Work function and maximum atomic spin moment computed for films with (100) faces

The work function and maximum atomic spin moment given below for 16 films with (100) faces come from calculations with PBEsol in SIESTA. The geometries used here come from earlier relaxations with PBE.

| crystal | crystal structure | film | work function (eV) | max. spin moment of an atom (μB) |
|---|---|---|---|---|
| BaCoNiAs2(100) | I-4m2 | 6.1 Å | 3.170 | 0.0 |
| NiPt2Mo(100) | – | 9 Å, Ni at the surface | 4.838 | 0.0 |
| TiTa3NbC5(100) | – | 9 Å, Ti at the surface | 3.713 | 0.4 |
| TiAu3(100) | I4/mmm | 4.3 Å | 5.029 | 0.5 |
| Ni3Pt(100) | C2/m | 4.2 Å | 5.292 | 0.8 |
| YTiO3(100) | Pnma | 11.4 Å | 2.966 | 0.8 |
| TiVO4(100) | I-4m2 | 5.7 Å | 4.694 | 0.8 |
| Ni3Pt2(100) | C2/m | 7.5 Å | 5.112 | 0.9 |
| VO2(100) | C2/m | 11.5 Å | 4.602 | 1.4 |
| Ta3V2W5(100) | – | 8 Å, V at the surface | 3.147 | 1.5 |
| NbVO4(100) | Imm2 | 6.0 Å | 4.286 | 1.6 |
| AlFe6AsN2(100) | I-42m | 5.2 Å | 4.182 | 2.1 |
| MnGaGe(100) | P4/nmm | 9.9 Å | 4.482 | 2.8 |
| FeNi3(100) | I4/mmm | 3.5 Å | 4.546 | 3.0 |
| MnMo(100) | Cmmm | 10.9 Å | 3.371 | 3.7 |
| MnFeNi2(100) | I-4m2 | 5.3 Å | 4.139 | 3.9 |

AlFe6AsN2(100) and MnFeNi2(100) differ little in work function, at 4.182 eV and 4.139 eV, but clearly in maximum atomic spin moment, at 2.1 μB and 3.9 μB. We see no clear connection between the work function and the maximum atomic spin moment among these crystals. The 3 crystals that contain manganese have a mean maximum atomic spin moment of 3.5 μB, compared with 1.1 μB for the others.